For 19 crystals that contain calcium we compute the minimum direct gaps with SCAN, using VASP, and collect the results in the table below. The crystal structures used here come from an earlier relaxation with PBE. Unlike the other columns, the mean atomic mass requires no calculation, since the formula determines it.

| crystal | structure | mean atomic mass (u) | minimum direct gap (eV) |
|---|---|---|---|
| CaCO3 | Ama2 | 20.02 | 5.504 |
| CaCO3 | Pnma | 20.02 | 5.373 |
| SrCaLi8B4O12 | P2/m | 16.09 | 5.017 |
| SrCaZr2O6 | Amm2 | 40.61 | 4.445 |
| CaWO4 | I4_1/a | 47.99 | 4.400 |
| Ca2ZrHfO6 | P4mm | 44.59 | 4.391 |
| SrCaHf2O6 | P4/mmm | 58.07 | 4.267 |
| Ca2ZrHfO6 | R3m | 44.59 | 4.214 |
| Ca2ZrHfO6 | P4/mmm | 44.59 | 4.056 |
| SrCaZr2O6 | Cmmm | 40.61 | 3.883 |
| CaTiO3 | P4mm | 27.19 | 3.399 |
| CaSnBi2O6 | R-3 | 67.27 | 3.005 |
| Ca2Bi2O5 | P2_1/c | 64.23 | 2.222 |
| CaCu2O2 | I4_1/amd | 39.83 | 1.794 |
| CaMgSO | Pmmm | 28.11 | 1.015 |
| CaZr2SnS6 | P4/mmm | 53.36 | 0.985 |
| Ca2Mg4Bi3As | Cm | 87.92 | 0.669 |
| CaZr2SnSe6 | P4/mmm | 81.51 | 0.536 |
| Cs5SrCaP3 | I-4m2 | 88.52 | 0.452 |

CaCO3 (Ama2) shows the largest minimum direct gap in the table (5.504 eV), while Cs5SrCaP3 shows the smallest (0.452 eV). The minimum direct gap and the mean atomic mass largely run against each other: where the minimum direct gap is larger, the mean atomic mass is usually lower. Compare SrCaHf2O6 with CaMgSO. The minimum direct gap of SrCaHf2O6 is larger (4.267 eV against 1.015 eV), while its mean atomic mass is higher (58.07 u against 28.11 u). Averaged over the 15 crystals that contain oxygen, the minimum direct gap is 3.799 eV. For the rest of the table it is 0.660 eV.